**Table of minimum direct gaps, crystals of space group Immm that contain oxygen**

The table lists minimum direct gaps for 14 crystals of space group Immm that contain oxygen, calculated with HSE06@PBE in GPAW 26.7.0. These calculations start from structures relaxed with r2SCAN. Mean atomic mass follows directly from composition and needs no calculation.

```
crystal    minimum direct gap (eV)  mean atomic mass (u)
HfSiSn2O8                    3.966                 47.67
CsO                          3.433                 74.45
ZrHf2O6                      5.491                 60.47
Hf3SiO8                      4.610                 57.63
Zr3SiO8                      4.416                 35.81
Si3SnO8                      5.700                 27.58
RbO                          3.590                 50.73
Lu2TaNbO8                    4.445                 62.65
Y2TaNbO8                     4.474                 48.30
ZrGe2O6                      2.687                 36.94
SiSn3O8                      3.341                 42.68
Sr2PdO3                      2.299                 54.94
Zr2HfSiO8                    4.391                 43.08
GeSn3O8                      2.783                 46.40
```

Si3SnO8 has the largest minimum direct gap, 5.700 eV. Sr2PdO3 has the smallest, 2.299 eV. Minimum direct gap and mean atomic mass show no clear relation in this table. Mean minimum direct gap: 4.614 eV for the 4 crystals that contain hafnium, 3.717 eV for the rest. With minimum direct gap of 4.445 eV and 4.391 eV, Lu2TaNbO8 and Zr2HfSiO8 are near twins in that respect. In mean atomic mass they differ: 62.65 u and 43.08 u.